Crystals that contain silver compared by mean nearest-neighbour distance and electron–phonon coupling constant

The table lists the mean nearest-neighbour distance and electron–phonon coupling constant of 10 crystals that contain silver, calculated with r2SCAN in the unnamed code.

| crystal | mean nearest-neighbour distance (Å) | electron–phonon coupling λ |
|---|---|---|
| Ga2Cu3Ag (P3m1) | 2.59 | 0.481 |
| Al2NiAg (Heusler) | 2.62 | 0.300 |
| AgPt3 (Cu3Au type) | 2.81 | 0.407 |
| Ag3Pd (P6_3/mmc) | 2.84 | 0.098 |
| InAgAu2 (P3m1) | 2.87 | 0.544 |
| AlAg7 (Fm-3m) | 2.89 | 0.235 |
| InAg2Au (P3m1) | 2.91 | 0.342 |
| MgAg3 (P6_3/mmc) | 2.91 | 0.193 |
| NaAg2 (cubic Laves) | 2.96 | 0.212 |
| Ag3Sn (I4/mmm) | 2.98 | 0.437 |

The largest electron–phonon coupling constant belongs to InAgAu2 (0.544), the smallest to Ag3Pd (0.098). In this table, mean nearest-neighbour distance and electron–phonon coupling constant show no clear relation.